### Calculated mean nearest-neighbour distance, surface energy and work function of films that contain titanium

Using VASP 6.6.1 with PBEsol, we calculated the mean nearest-neighbour distance, surface energy and work function of 11 films that contain titanium. The results are tabulated here.

| crystal | crystal structure | film | mean nearest-neighbour distance (Å) | surface energy (J/m²) | work function (eV) |
|---|---|---|---|---|---|
| TiNbO4(010) | Cmmm | 13.5 Å | 1.94 | 0.57 | 4.434 |
| TiNbGe4(110) | F222 | 6.5 Å | 2.52 | 1.61 | 4.444 |
| Ti2Ni(111) | antifluorite | 6.7 Å | 2.47 | 1.62 | 3.026 |
| TiAlN2(11-20) | P3m1 | 9.5 Å | 1.88 | 1.79 | 3.227 |
| TiIrSi2(010) | Pmc2_1 | 9.3 Å | 2.39 | 1.84 | 4.808 |
| TiZn(110) | CsCl type | 6.6 Å | 2.66 | 2.08 | 4.416 |
| TiMo3N2(010) | Imm2 | 6.3 Å | 2.03 | 2.19 | 3.897 |
| Ti3Al2Ga(100) | C2/m | 8.4 Å | 2.75 | 2.28 | 4.005 |
| TiMoP2(010) | Imm2 | 4.9 Å | 2.38 | 2.75 | 4.448 |
| TiIrSi(010) | Pnma | 7.7 Å | 2.40 | 2.81 | 4.731 |
| Ti2CrN3(001) | Immm | 4.4 Å | 2.03 | 3.02 | 3.566 |

Within this table, work function gives little indication of mean nearest-neighbour distance. The largest mean nearest-neighbour distance in the table belongs to Ti3Al2Ga(100) (2.75 Å), the smallest to TiAlN2(11-20) (1.88 Å).